# Tabulated volume per atom and density for crystals of two elements

For 11 crystals of two elements, the volume per atom and density were computed with the unnamed code using PBE. The values are collected in the table below. As for the mean atomic mass, it follows from the formula alone and is not a product of the calculations.

```
crystal,volume per atom (Å³),mean atomic mass (u),density (g/cm³)
CuW3 (Cu3Au type),15.1,153.8,16.9
PbB (rock salt),18.1,109.0,10.0
PtSe2 (Cmm2),24.8,117.7,7.9
AgI (rock salt),29.2,117.4,6.7
Sn3Se2 (P4/nmm),28.5,102.8,6.0
CsAs (WC type),35.0,103.9,4.9
PN (Pnma),8.9,22.5,4.2
Al2Tl (Pmmm),37.2,86.1,3.8
Si2B3 (P-3m1),9.4,17.7,3.1
Mg2B (cubic Laves),18.8,19.8,1.7
ZnH5 (I4/mmm),15.1,11.7,1.3
```

Broadly speaking, mean atomic mass and density move together: the crystals whose mean atomic mass is higher mostly show a higher density. A comparison of PtSe2 with PbB runs the other way. With 117.7 u against 109.0 u, the mean atomic mass of PtSe2 is higher, while its density, 7.9 g/cm³ against 10.0 g/cm³, is lower. In PtSe2 each atom occupies more space than in PbB, at 24.8 Å³ compared with 18.1 Å³. That alone explains why PtSe2 is the less dense crystal, even with its heavier atoms, since density is mean atomic mass divided by volume per atom. Of the crystals listed, CuW3 has the highest density, at 16.9 g/cm³, and ZnH5 the lowest, at 1.3 g/cm³.